## Volume per atom and net spin moment per atom of crystals that contain nickel

Here 7 crystals that contain nickel are set side by side by their volume per atom and net spin moment per atom. Every value was computed with PBEsol using CP2K 2026.2.

| crystal | volume per atom (Å³) | net moment per atom (μB) |
|---|---|---|
| CoNi3GePb (P3m1) | 13.736 | 0.12 |
| MgNi4O8 (R-3m) | 10.322 | 0.15 |
| LaNi5 (P6/mmm) | 13.844 | 0.24 |
| RbNiCl3 (P6_3/mmc) | 23.964 | 0.40 |
| Ni2Pd (P-3m1) | 12.152 | 0.59 |
| FeNi (P4/mmm) | 10.843 | 1.63 |
| MnNi (P4/mmm) | 11.956 | 2.21 |

In this set of crystals, the net spin moment per atom does not appear to depend in any clear way on the volume per atom. The largest net spin moment per atom in the table belongs to MnNi, at 2.21 μB, while CoNi3GePb sits at the other end with 0.12 μB. Close as Ni2Pd and MnNi are in volume per atom (12.152 Å³ and 11.956 Å³), they stand well apart in net spin moment per atom: 0.59 μB for Ni2Pd, 2.21 μB for MnNi.